### Calculated maximum atomic spin moment and volume per atom of crystals of space group Pm-3m

This table holds calculated maximum atomic spin moment and volume per atom for 13 crystals of space group Pm-3m, obtained with PBE in VASP.

| crystal | max. spin moment of an atom (μB) | volume per atom (Å³) |
|---|---|---|
| LaIn3Ni | 0.0 | 23.2 |
| Lu3V8GaRu3 | 0.0 | 16.4 |
| VAl3N | 0.9 | 13.0 |
| Mn3AlC | 1.4 | 11.0 |
| Mn3GaC | 1.4 | 11.1 |
| Fe8Co3Si5 | 1.7 | 10.7 |
| Zr3VN4 | 1.9 | 11.6 |
| Mn3InC | 2.1 | 12.3 |
| Mn8Fe7Ni | 2.2 | 11.3 |
| Cr8Fe3Si2Ge3 | 2.5 | 12.4 |
| Fe14CoPd | 2.6 | 11.9 |
| La3MnBr3 | 2.7 | 32.3 |
| Ba8FeRh4 | 2.8 | 34.9 |

For the crystals that contain iron, 5 in all, the mean maximum atomic spin moment came to 2.4 μB. The others averaged 1.3 μB. Across the table, the maximum atomic spin moment gave no clear indication of the volume per atom.